Calculations with rev-vdW-DF2 in VASP provided the distance to the site's neighbours and density of states near the Fermi level of 7 point defects in crystals that contain selenium, which are presented in the following table.

| crystal | crystal structure | defect | mean distance to neighbours (Å) | DOS within 0.4 eV of the Fermi level (states/eV per atom) |
|---|---|---|---|---|
| NbWSe3S | P3m1 | 16.7% As | 2.57 | 0.61 |
| NbWSe4 | P-6m2 | As-doped, cell of 24 atoms | 2.56 | 0.57 |
| GeSe2 | CdI2 type | 5.56% P | 2.46 | 0.41 |
| NbW2MoSe8 | P-6m2 | 12.5% Bi | 2.78 | 0.36 |
| PtTeSe | C2/m | 25% In | 2.76 | 0.35 |
| TaSnSe2S2 | Pm | P-doped, cell of 24 atoms | 2.58 | 0.31 |
| Cd2TeSe | P4/nmm | 25% Ga | 2.96 | 0.22 |

Cd2TeSe with 25% Ga shows the largest distance to the site's neighbours in the set, 2.96 Å, while the smallest distance to the site's neighbours, 2.46 Å, is found for GeSe2 with 5.56% P. Crystals with a larger distance to the site's neighbours tend to have a lower density of states near the Fermi level, although the trend is not without exceptions. NbWSe3S with 16.7% As and GeSe2 with 5.56% P go against this tendency. NbWSe3S with 16.7% As has the larger distance to the site's neighbours of the two (2.57 Å against 2.46 Å). Yet its density of states near the Fermi level is higher: 0.61 states/eV per atom against 0.41 states/eV per atom. Although NbWSe3S with 16.7% As and P-doped TaSnSe2S2 are close in distance to the site's neighbours, at 2.57 Å and 2.58 Å, their density of states near the Fermi level differs markedly, being 0.61 states/eV per atom and 0.31 states/eV per atom respectively.